Calculated maximum atomic spin moments of crystals of space group P-6m2

The table lists the maximum atomic spin moments of 8 crystals of space group P-6m2, calculated with AM05 in SIESTA. The geometries come from a prior relaxation with PBE. The listed mean atomic mass derives from composition alone, not from the calculations.

| crystal | max. spin moment of an atom (μB) | mean atomic mass (u) |
|---|---|---|
| Fe7Sn4 | 2.499 | 78.70 |
| Fe7Ge4 | 2.329 | 61.95 |
| Fe7Si4 | 2.129 | 45.75 |
| CoCu2Se3 | 1.715 | 70.49 |
| Mg7Ti | 1.191 | 27.25 |
| NiCu2Se3 | 0.001 | 70.45 |
| Ta2NbVC4 | 0.000 | 69.22 |
| TaVC2 | 0.000 | 63.98 |

Within these crystals, the maximum atomic spin moment gives little guide to the mean atomic mass. The maximum atomic spin moment increases steadily down the group: Fe7Si4 2.129 μB, Fe7Ge4 2.329 μB, Fe7Sn4 2.499 μB. Averaged over the 3 crystals that contain iron, the maximum atomic spin moment is 2.319 μB, against 0.581 μB for the rest.